**Density and band gap for a set of crystals with the wurtzite structure**

Table 1 lists the density and band gap of 6 crystals with the wurtzite structure, calculated at the r2SCAN-L level with VASP.

| crystal | density (g/cm³) | band gap (eV) |
|---|---|---|
| PdTe | 7.27 | 0.00 |
| MgS | 2.10 | 3.97 |
| SiC | 3.22 | 2.57 |
| GaN | 6.04 | 1.95 |
| BP | 2.97 | 1.27 |
| BSb | 6.08 | 0.97 |

There is a clear tendency for the density to be lower in crystals whose band gap is larger. One departure from this trend involves SiC and BP: although the band gap of SiC is larger (2.57 eV versus 1.27 eV), its density, 3.22 g/cm³, is higher than that of BP, 2.97 g/cm³. At 7.27 g/cm³, the density of PdTe is the highest in the table. That of MgS, 2.10 g/cm³, is the lowest.